Table of minimum optical phonon frequency and Young's modulus for crystals that contain fluorine

Listed below are 8 crystals that contain fluorine with their minimum optical phonon frequency and Young's modulus, calculated in SevenNet 0.13.0 at the SevenNet-l3i5 level.

```
crystal	structure	min. optical phonon at Γ (cm⁻¹)	Young's modulus (GPa)
BaHF	half-Heusler	178.62	55
RbKMg2F6	Fm-3m	107.34	103
CoPdF4	Cmmm	58.31	37
LaTaN2F2	Cmc2_1	49.24	85
RbZn2BO3F2	R32	37.00	39
Lu2YF9	P-3m1	35.21	115
KPbF3	cubic perovskite	-85.98	43
NbSe2F	P4/mmm	-93.53	62
```

Of all entries, BaHF has the highest minimum optical phonon frequency (178.62 cm⁻¹) and NbSe2F the lowest minimum optical phonon frequency (-93.53 cm⁻¹). Ordering the crystals by Young's modulus gives no recognisable order in the minimum optical phonon frequency.

The table lists phonon frequencies, with imaginary frequencies entered as negative numbers. Any negative entry means the structure is not stable in this arrangement.